### Point defects in crystals that contain cobalt: distance to the site's neighbours and change in volume per atom

Here we consider 14 point defects in crystals that contain cobalt and report their distance to the site's neighbours and change in volume per atom, which were calculated at the MACE-MPA-0 level with MACE.

| crystal | crystal structure | defect | mean distance to neighbours (Å) | change in volume (%) |
|---|---|---|---|---|
| CoPtO2 | R-3m | 14.3% Fe, −2.25% biaxial strain in the (0001) plane | 1.99 | 0.2 |
| Co3Ni2Si10 | C2/m | 10% Al | 2.41 | 1.2 |
| Mn2GaCo | F-43m | Si-doped, cell of 32 atoms | 2.43 | -1.2 |
| GaFeCo2 | Heusler | Ge-doped, cell of 32 atoms | 2.46 | 0.0 |
| Fe5Co | Cmmm | 25% Ni | 2.48 | 0.0 |
| Co3Si | P6_3/mmc | Ge-doped, cell of 24 atoms | 2.51 | 1.2 |
| Ti2NbAlCo8 | Pmm2 | Pt-doped, cell of 24 atoms | 2.52 | 2.3 |
| Co4Cu3 | P3m1 | 5.56% Ni | 2.53 | -0.2 |
| Al2CoCu3 | R-3m | 16.7% Pt | 2.58 | 2.3 |
| MnCo2Sn | Heusler | Pb-doped, cell of 32 atoms | 2.64 | 1.0 |
| CoRu2Sn | Heusler | Mo-doped, cell of 32 atoms | 2.66 | 0.3 |
| Zn11Co2 | I-43m | Ni-doped, cell of 26 atoms | 2.68 | -1.1 |
| Al2CoRu | R-3m | Fe-doped, cell of 32 atoms | 2.70 | 0.2 |
| CoBi3 | Pnma | 4.17% In | 2.72 | -0.3 |

Within this table, the change in volume per atom and the distance to the site's neighbours show no clear relation to each other. Of all entries, CoBi3 with 4.17% In shows the largest distance to the site's neighbours and CoPtO2 with 14.3% Fe the smallest.